Calculations with GPAW at the LDA level yielded the densities of states near the Fermi level reported below for 15 crystals that contain phosphorus. Prior to these calculations, all structures were relaxed with PBE. The mean atomic mass given in the table follows from the composition alone and does not depend on the calculations.

| crystal | structure | DOS within 0.2 eV of the Fermi level (states/eV per atom) | mean atomic mass (u) |
|---|---|---|---|
| HfCo3P2 | P6/mmm | 0.95 | 69.5 |
| TaNbP2 | Pmm2 | 0.20 | 84.0 |
| BaP2 | P6/mmm | 0.45 | 66.4 |
| Ga3SbAsP3 | Cm | 0.11 | 62.3 |
| InP | NiAs type | 0.39 | 72.9 |
| Al3SbAsP3 | Pmm2 | 0.24 | 46.3 |
| Sb4P3Cl3 | Cm | 0.42 | 68.6 |
| AlGa2BiP4 | Pm | 0.10 | 62.4 |
| Ti4AlInP2 | P-6m2 | 0.45 | 49.4 |
| Zn2CdAsP | P4mm | 0.25 | 69.8 |
| MgCuPCl | I-4m2 | 0.47 | 38.6 |
| Ga2SbP | R3m | 0.05 | 73.0 |
| BeInP | P4/nmm | 0.22 | 51.6 |
| BeCuP | P4/nmm | 0.17 | 34.5 |
| BaRu2P2 | I4/mmm | 0.34 | 80.3 |

The mean atomic mass does not follow the density of states near the Fermi level in any evident way across this set.